I calculated the band gap, formation energy and effective hole mass of 12 crystals that contain scandium with PBE, using GPAW 26.7.0, and the values are collected in the table below. I added the mean atomic mass for comparison, but it comes straight from the formula rather than from the calculations.

| crystal | structure | mean atomic mass (u) | band gap (eV) | formation energy (eV/atom) | hole mass (mₑ) |
|---|---|---|---|---|---|
| Y2ScAlO6 | R-3 | 35 | 4.4 | -3.36 | 1.0 |
| YScO3 | P3m1 | 36 | 3.6 | -3.46 | 0.9 |
| Sc2AlBiO6 | R3 | 42 | 2.6 | -2.69 | 3.2 |
| ScTaO4 | Cmmm | 48 | 2.6 | -3.13 | 2.2 |
| ScAlP2 | P3m1 | 33 | 1.7 | -0.76 | 2.4 |
| ScInCu2O4 | P-31m | 44 | 1.2 | -1.72 | 2.5 |
| ScInTe3 | Cc | 109 | 1.1 | -0.69 | 0.8 |
| ScAl2BP4 | P3m1 | 29 | 0.8 | -0.40 | 0.5 |
| ScAuSeS | R3m | 88 | 0.8 | -0.89 | 0.2 |
| ScGaAs2 | R3m | 66 | 0.7 | -0.55 | 0.3 |
| ScZnAlC2 | P-4m2 | 32 | 0.6 | 0.33 | 2.2 |
| ScFe3O6 | R3 | 31 | 0.6 | -1.78 | 1.5 |

For the 6 crystals that contain oxygen I get a mean band gap of 2.5 eV, against 0.9 eV for all the others. There is a loose tendency for crystals with a larger band gap to have a lower formation energy. Compare ScInTe3 with ScFe3O6. The band gap of ScInTe3 is 1.1 eV, that of ScFe3O6 0.6 eV, but the formation energy of ScInTe3, -0.69 eV/atom, is higher than that of ScFe3O6, -1.78 eV/atom.

I should add that these calculations say nothing about whether every one of these crystals can be made. Some are known only on paper.